For 7 crystals of space group P4/mmm, the effective electron mass and minimum direct gap were calculated with LDA in Quantum ESPRESSO. The results are given below. The crystal structures were relaxed with PBEsol before these calculations.

```
crystal    electron mass (mₑ)  minimum direct gap (eV)
MgZrAl2O6                0.66                      2.7
Ba2ZrSnO6                0.40                      3.5
RbN3                     0.60                      3.6
Cs3I2Br                  0.28                      3.7
CsN3                     0.71                      3.8
SrCdF4                   0.48                      4.0
SrZnF4                   0.47                      4.0
```

In this set, the minimum direct gap does not follow the effective electron mass in any clear way.